# Defect formation energy, maximum gap near the Fermi level and maximum atomic spin moment of point defects in crystals that contain zinc: calculated values

I ran PBEsol calculations in SIESTA 5.4.2 for 10 point defects in crystals that contain zinc, and the table gives their defect formation energy, maximum gap near the Fermi level and maximum atomic spin moment.

| crystal | crystal structure | defect | defect formation energy (eV) | max. gap near the Fermi level (eV) | max. spin moment of an atom (μB) |
|---|---|---|---|---|---|
| MgZn4O5 | R3m | Zn vacancy (site 2 of 4), cell of 29 atoms | 6.05 | 1.13 | 0.37 |
| InGaZnO4 | R3m | F interstitial, cell of 29 atoms | -0.08 | 1.46 | 0.13 |
| Zn2GeSnO6 | R3 | Ge vacancy, cell of 39 atoms | 10.58 | 1.51 | 0.38 |
| ZnS | Imm2 | H interstitial, +0.75% biaxial strain in the (110) plane, cell of 33 atoms | 2.41 | 1.81 | 0.33 |
| ZnAlInO4 | Imma | Zn vacancy, cell of 27 atoms | 6.41 | 1.87 | 0.53 |
| MgZnO2 | Cm | Mg vacancy (site 2 of 3), cell of 35 atoms | 8.71 | 1.98 | 0.33 |
| Mg2ZnO3 | Cc | Zn vacancy, cell of 35 atoms | 6.68 | 2.37 | 0.42 |
| ZnGa2O4 | spinel | Zn vacancy, cell of 27 atoms | 6.87 | 2.43 | 0.42 |
| TiZnO3 | R-3 | Ti vacancy, cell of 39 atoms | 14.79 | 2.71 | 0.54 |
| ScZnAlO4 | R3m | Zn vacancy, cell of 27 atoms | 6.39 | 3.62 | 0.45 |

Crystals with a larger maximum gap near the Fermi level mostly have a larger maximum atomic spin moment as well. Against this trend, the Mg vacancy in MgZnO2 has a maximum atomic spin moment of 0.33 μB, which is smaller than the 0.38 μB of the Ge vacancy in Zn2GeSnO6, although its maximum gap near the Fermi level of 1.98 eV is larger than the 1.51 eV of the Ge vacancy in Zn2GeSnO6.

All defects here are neutral. Their energies refer to atoms exchanged with the pure elements.